**A table of defect formation energy, gap between filled and empty levels and maximum shift of a host atom for point defects in crystals that contain magnesium**

This table covers 11 point defects in crystals that contain magnesium. The defect formation energy, gap between filled and empty levels and maximum shift of a host atom shown for each were computed with PBEsol, and the runs were done in the unnamed code.

```
crystal,crystal structure,defect,defect formation energy (eV),gap between filled and empty levels (eV),max. shift of a host atom (Å)
MgIn2O4,spinel,"Mg vacancy, cell of 27 atoms",9.0,0.0,0.2
MgSiN2,Pna2_1,"Mg interstitial, cell of 33 atoms",7.3,0.9,1.5
MgTiO3,C2/m,"O vacancy (5-fold site), cell of 29 atoms",6.0,0.5,0.1
MgZnO2,C2/m,"O vacancy (next to 4 Mg and 2 Zn), cell of 23 atoms",5.6,1.3,0.4
MgTe,NiAs type,"Te interstitial, cell of 49 atoms",3.9,1.1,1.3
MgMnTeO6,P312,"Te interstitial, cell of 28 atoms",3.9,0.0,2.1
Mg2ZnO3,P-3m1,"Zn-on-Mg antisite, cell of 24 atoms",2.8,2.6,0.0
MgCdTe2,P3m1,"Te vacancy (next to 3 Cd and 1 Mg), cell of 35 atoms",2.8,1.2,1.4
MgZnSe2,R-3m,"Se interstitial, cell of 29 atoms",1.6,1.2,1.1
Mg3Sb2,P-3m1,"Cu interstitial, −1.5% biaxial strain in the (0001) plane, cell of 46 atoms",0.8,0.0,0.4
MgZn7O8,Amm2,"Mg-on-Zn antisite (site 3 of 4), cell of 32 atoms",-2.4,1.0,0.0
```

Sorting the crystals by gap between filled and empty levels does not put them in any recognizable order of defect formation energy. The defect formation energy spans from −2.4 eV for the Mg-on-Zn antisite in MgZn7O8 to 9.0 eV for the Mg vacancy in MgIn2O4.